Crystals that contain copper: mean nearest-neighbour distance and minimum direct gap

Using SIESTA 5.4.2 with PW91, the mean nearest-neighbour distance and minimum direct gap were calculated for 13 crystals that contain copper. The table shows the results.

```
crystal,mean nearest-neighbour distance (Å),minimum direct gap (eV)
Na2LiCuSe2 (P-6m2),2.68,0.46
InCuO2 (R-3m),1.95,0.49
BaCu2Se2 (I4/mmm),2.72,0.51
BaCu2S2 (I4/mmm),2.60,0.54
CuSbSe2 (Pnma),2.49,0.65
Cu2PbO2 (C2/c),1.97,0.75
CuSbS2 (Pnma),2.37,0.86
AlInCu2O4 (P2/m),1.91,0.97
AlCuTe2 (I-42d),2.64,1.10
ScInCu2O4 (P2/m),1.93,1.25
NaCuO (I4/mmm),2.03,1.40
LiCuO (I4/mmm),1.90,1.74
AlCuO2 (R-3m),1.89,2.73
```

On the whole, the mean nearest-neighbour distance is smaller where the minimum direct gap is larger. The tendency does not hold for AlCuTe2 and InCuO2: AlCuTe2 has the larger minimum direct gap, 1.10 eV against 0.49 eV, but a larger mean nearest-neighbour distance, 2.64 Å against 1.95 Å. The 3 crystals that contain aluminium have a mean minimum direct gap of 1.60 eV. For the others, the mean is 0.86 eV. For the minimum direct gap, the extremes are AlCuO2 at 2.73 eV and Na2LiCuSe2 at 0.46 eV.